For this report, 9 crystals that contain sulfur were studied. Their shear modulus and Poisson's ratio, as calculated with Stillinger-Weber in LAMMPS, are shown in the table.

```
crystal,structure,shear modulus (GPa),Poisson's ratio
ZnCd3SeS3,Pm,39,0.248
CdHg2SeS2,Cmc2_1,27,0.310
Zn2CdS3,P3m1,35,0.315
Zn3Cd2HgS6,P1,29,0.320
ZnCdHgS3,Imm2,28,0.327
Hg10TeSe8S,Cm,19,0.340
Hg5SeS4,Imm2,23,0.341
Hg5TeSeS3,R3m,19,0.351
Hg4TeS3,P-4m2,19,0.354
```

- In most cases, a crystal with a higher shear modulus has a lower Poisson's ratio.
- Zn3Cd2HgS6 departs from this tendency: its shear modulus is higher than that of CdHg2SeS2 (29 GPa against 27 GPa), yet its Poisson's ratio is higher (0.320 against 0.310).
- A mean Poisson's ratio of 0.304 is found for the 5 crystals that contain cadmium, while the other crystals have a mean of 0.347.
- Hg4TeS3 has the highest Poisson's ratio in the table (0.354), while the lowest Poisson's ratio belongs to ZnCd3SeS3 (0.248).

Whether all of these crystals can be made is not something these calculations can show. Some of them exist only on paper.